## Net spin moment per atom and formation energy across a set of crystals that contain iron

This section looks at 8 crystals that contain iron. For each of them, the net spin moment per atom and formation energy were calculated with PBEsol, using VASP 6.6.1.

| crystal | net moment per atom (μB) | formation energy (eV/atom) |
|---|---|---|
| Fe6PtGe (P4/mmm) | 1.707 | −0.08 |
| MnFeNi5Pd (Immm) | 1.196 | −0.06 |
| Fe2Co5Ni2Si (P4/mmm) | 1.195 | −0.10 |
| Fe4TeSeO12 (Cmmm) | 0.317 | −1.15 |
| FeCoP (Pnma) | 0.651 | −0.66 |
| AlFeF5 (Immm) | 0.571 | −2.81 |
| Fe3C (R-3c) | 1.294 | 0.01 |
| CaFe4Sb12 (Im-3) | 0.115 | −0.22 |

Fe6PtGe has the largest net spin moment per atom in the table (1.707 μB), while the smallest net spin moment per atom belongs to CaFe4Sb12 (0.115 μB). There is a general tendency for the formation energy and the net spin moment per atom to rise together, so a higher formation energy usually comes with a larger net spin moment per atom. CaFe4Sb12 and AlFeF5 go against this tendency. CaFe4Sb12 has the higher formation energy of the two (−0.22 eV/atom against −2.81 eV/atom), but its net spin moment per atom (0.115 μB) is smaller than that of AlFeF5 (0.571 μB).